## Computed mean nearest-neighbour distance and electron affinity for sheets that contain selenium

We worked through 12 sheets that contain selenium in GPAW, computing the mean nearest-neighbour distance and electron affinity of each with PBE, and the results went into the table below.

```
crystal	mean nearest-neighbour distance (Å)	electron affinity (eV)
InBiSe3	2.80	5.81
ZrHfTeSeS2	2.64	5.21
Zr3Se5S	2.64	5.13
ZrHf3Se6S2	2.63	5.11
ZrHf2Se2S4	2.58	5.10
Hf6TeSeS10	2.57	5.00
Hf3Se5S	2.63	4.95
ZrHf3Te4Se4	2.75	4.78
AlGaIn2Te2Se2	2.64	4.54
ScBiSb2Te4Se2	2.84	4.36
Sn2TeSe	2.82	3.42
Ge4TeSe2S	2.53	3.37
```

Here mean nearest-neighbour distance did not follow electron affinity in either direction in any clear way. The largest mean nearest-neighbour distance in the table belonged to ScBiSb2Te4Se2 (2.84 Å), and the smallest mean nearest-neighbour distance belonged to Ge4TeSe2S (2.53 Å).